# Computed effective electron mass and density for crystals of three elements

Below are 9 crystals of three elements with their effective electron mass and density. All values were calculated with TPSS in VASP 6.6.1.

\begin{tabular}{lrrr}
\hline
crystal & structure & electron mass (mₑ) & density (g/cm³) \\
\hline
Ca2NCl & R-3m & 0.6 & 2.80 \\
AlB5N6 & R3 & 0.5 & 3.42 \\
CsLiTe & P4/nmm & 0.4 & 4.09 \\
Ga2Si2O7 & C2/m & 0.4 & 4.40 \\
K2PtI6 & Fm-3m & 0.4 & 4.62 \\
Zn3CdO4 & I-42m & 0.1 & 5.88 \\
CaPbTe2 & P4/mmm & 0.1 & 6.14 \\
PbSO3 & P2\_1/m & 0.6 & 6.50 \\
AgAu3O2 & R-3m & 0.8 & 11.31 \\
\hline
\end{tabular}

AgAu3O2 has the highest density in the table, at 11.31 g/cm³, and Ca2NCl the lowest, at 2.80 g/cm³. There is no obvious link between the effective electron mass and the density here. Averaged over the 4 crystals that contain oxygen, the density is 7.02 g/cm³. For the others it is 4.21 g/cm³.